### Films that contain aluminium and their calculated minimum direct gap, electron affinity and ionisation energy

The following table reports the minimum direct gap, electron affinity and ionisation energy of 11 films that contain aluminium. All values were computed at the PBE level with Quantum ESPRESSO. Prior to these calculations, the geometries were relaxed with PBEsol.

```
crystal         crystal structure                     film  minimum direct gap (eV)  electron affinity (eV)  ionisation energy (eV)
AlF3(10-10)                  R-3c                    7.1 Å                     6.07                    3.71                   9.772
LiAlO2(001)              P4_12_12                    7.8 Å                     3.81                    2.47                   6.278
AlP(110)                        –   12 Å, P at the surface                     1.67                    4.50                   5.731
AlN(10-10)                      –   8 Å, Al at the surface                     2.66                    3.05                   5.640
GaAlP2(11-20)                   –    8 Å, P at the surface                     1.70                    4.28                   5.574
LaAlH6(11-20)                R-3m                    9.7 Å                     2.75                    3.13                   5.279
Al2SbAs(11-20)                R3m                   10.5 Å                     0.99                    4.49                   4.965
Al7Sb2As5(110)                  –  14 Å, Sb at the surface                     0.97                    4.42                   4.702
Al2TeC(11-20)                 R3m                    7.3 Å                     0.90                    3.84                   4.648
GaAlN2(110)                P4/mmm                    8.3 Å                     1.79                    3.30                   4.310
Sc2AlN3(100)                 C2/m                   13.8 Å                     0.70                    3.44                   4.079
```

Crystals with a higher ionisation energy tend to have a larger minimum direct gap as well. One departure from the trend involves AlP(110) and LaAlH6(11-20): AlP(110) has the higher ionisation energy of the two (5.731 eV versus 5.279 eV) but the smaller minimum direct gap (1.67 eV versus 2.75 eV). The trend is also broken by Al2SbAs(11-20) relative to GaAlN2(110): despite a higher ionisation energy (4.965 eV versus 4.310 eV), Al2SbAs(11-20) shows a minimum direct gap of 0.99 eV, which is smaller than the 1.79 eV of GaAlN2(110). Of all entries, AlF3(10-10) shows the largest minimum direct gap, 6.07 eV, and Sc2AlN3(100) the smallest, 0.70 eV.